**Status of the substitution energy and distance to the site's neighbours calculations for point defects in crystals that contain aluminium**

The table below lists the substitution energy and distance to the site's neighbours I have calculated so far for 15 point defects in crystals that contain aluminium, using MACE-MPA-0 in MACE.

```
crystal        crystal structure                                                               defect  substitution energy (eV)  mean distance to neighbours (Å)
TiAl3                     I4/mmm                                           Na-doped, cell of 32 atoms                     2.339                            2.867
AlCoAg                      P3m1                                           Li-doped, cell of 27 atoms                    −0.768                            2.837
Zn2AlCuSe4                 I-42m                                           Pb-doped, cell of 32 atoms                     2.122                            2.824
TiTaAl4                     Amm2                                           Si-doped, cell of 36 atoms                     0.022                            2.820
AlGa2In3As3P3                 Cm                                           Pb-doped, cell of 48 atoms                     1.049                            2.803
AlCu                   NiAs type                                           Pd-doped, cell of 36 atoms                    −1.379                            2.714
AlIn3P4                    P-42m  Pb-doped, −2.4% biaxial strain in the (001) plane, cell of 32 atoms                     2.305                            2.660
Al2InP3                       Cm                                           Hf-doped, cell of 36 atoms                    −0.324                            2.507
Al2GaN3                     C222                                            S-doped, cell of 24 atoms                     1.796                            2.254
YSc2AlN4                    P2/m                                           Zr-doped, cell of 32 atoms                    −0.857                            2.236
AlGa3O6                       R3                                           Zn-doped, cell of 40 atoms                     2.268                            2.119
ScAl2GaN4                     Pm     O-doped, +3% biaxial strain in the (010) plane, cell of 32 atoms                    −2.330                            2.105
Al3GaIn2N6                  P3m1                                           Zn-doped, cell of 48 atoms                     1.270                            2.051
Al3Ga2InN6                  P3m1                                           Fe-doped, cell of 36 atoms                     2.112                            2.010
AlGaInN3                    P3m1                                           Si-doped, cell of 24 atoms                     0.795                            1.816
```

Of the crystals in the table, Na-doped TiAl3 has the largest distance to the site's neighbours (2.867 Å) and Si-doped AlGaInN3 the smallest distance to the site's neighbours (1.816 Å). In this table, the distance to the site's neighbours and the substitution energy show no clear connection. Although S-doped Al2GaN3 (2.254 Å) and Zr-doped YSc2AlN4 (2.236 Å) are nearly equal in distance to the site's neighbours, they differ clearly in substitution energy, with 1.796 eV and −0.857 eV respectively.